The numbers below are calculated, not measured: density and volume per atom for 10 crystals that contain zinc, obtained with r2SCAN in the unnamed code. Unlike the other columns, the mean atomic mass is simply worked out from the formula.

```json
[
  {"crystal": "ZnAlNO", "structure": "Pca2_1", "density (g/cm³)": 4.6, "volume per atom (Å³)": 11.011, "mean atomic mass (u)": 31},
  {"crystal": "Na6ZnSn2", "structure": "C2/m", "density (g/cm³)": 2.9, "volume per atom (Å³)": 28.013, "mean atomic mass (u)": 49},
  {"crystal": "ZnAu2SnS4", "structure": "I-42m", "density (g/cm³)": 6.5, "volume per atom (Å³)": 22.591, "mean atomic mass (u)": 88},
  {"crystal": "ZnCdHgSe3", "structure": "Imm2", "density (g/cm³)": 6.3, "volume per atom (Å³)": 26.890, "mean atomic mass (u)": 103},
  {"crystal": "MgZn5Se6", "structure": "Pmm2", "density (g/cm³)": 4.9, "volume per atom (Å³)": 23.304, "mean atomic mass (u)": 69},
  {"crystal": "MgZn2S3", "structure": "P3m1", "density (g/cm³)": 3.4, "volume per atom (Å³)": 20.570, "mean atomic mass (u)": 42},
  {"crystal": "La2MgZn", "structure": "P4/mmm", "density (g/cm³)": 5.3, "volume per atom (Å³)": 28.701, "mean atomic mass (u)": 92},
  {"crystal": "ZnCd3O4", "structure": "Pmmm", "density (g/cm³)": 7.9, "volume per atom (Å³)": 12.248, "mean atomic mass (u)": 58},
  {"crystal": "Mg2ZnIn", "structure": "Imm2", "density (g/cm³)": 4.6, "volume per atom (Å³)": 20.871, "mean atomic mass (u)": 57},
  {"crystal": "ZnTeH4N2", "structure": "P2_1", "density (g/cm³)": 3.5, "volume per atom (Å³)": 13.295, "mean atomic mass (u)": 28}
]
```

In this set, La2MgZn has the largest volume per atom, 28.701 Å³, and ZnAlNO the smallest, 11.011 Å³. On the whole, volume per atom and mean atomic mass rise together here. Where the volume per atom is larger, the mean atomic mass is usually higher as well. Na6ZnSn2 and ZnAu2SnS4 go against the trend. The volume per atom is larger for Na6ZnSn2 (28.013 Å³ versus 22.591 Å³), but the mean atomic mass of Na6ZnSn2 (49 u) is lower than that of ZnAu2SnS4 (88 u). Likewise, MgZn2S3 does not follow the pattern when compared with ZnCd3O4. Its volume per atom is larger, at 20.570 Å³ against 12.248 Å³, while its mean atomic mass, at 42 u, is lower than that of ZnCd3O4, which is 58 u.